The table below lists the defect formation energy and gap between filled and empty levels of 7 point defects in crystals that contain lanthanum, all calculated with PBE in GPAW 26.7.0.

```
crystal    crystal structure                                            defect  defect formation energy (eV)  gap between filled and empty levels (eV)
La2LuY3O9                 Cm  La-on-Y antisite (site 1 of 3), cell of 30 atoms                         0.455                                      3.69
La2TiZnO6                R-3                       O vacancy, cell of 29 atoms                         4.833                                      1.34
LaTaO4                P2_1/c                      Ta vacancy, cell of 23 atoms                        13.535                                      0.89
La3YO6                  P3m1         O vacancy (site 4 of 6), cell of 29 atoms                         6.288                                      0.87
LaYO3                   P3m1         O vacancy (4-fold site), cell of 29 atoms                         6.513                                      0.64
KLaTi2O6                Amm2        Ti vacancy (site 1 of 2), cell of 29 atoms                        14.281                                      0.00
LaFeO3                  R-3c                      La vacancy, cell of 29 atoms                         8.501                                      0.00
```

- The highest defect formation energy in the table belongs to the Ti vacancy in KLaTi2O6 (14.281 eV), and the lowest to the La-on-Y antisite in La2LuY3O9 (0.455 eV).
- There is a general tendency in the table for a higher defect formation energy to go with a smaller gap between filled and empty levels, although it does not hold for every pair.
- The Ta vacancy in LaTaO4 goes against this: its defect formation energy is higher than that of the O vacancy in LaYO3 (13.535 eV against 6.513 eV), yet its gap between filled and empty levels is larger (0.89 eV against 0.64 eV).
- Of the crystals listed, 3 contain yttrium. Their mean defect formation energy is 4.419 eV, whilst the others come to 10.287 eV.

For the defect energies, atoms are exchanged with the pure elements, and the defects carry no charge.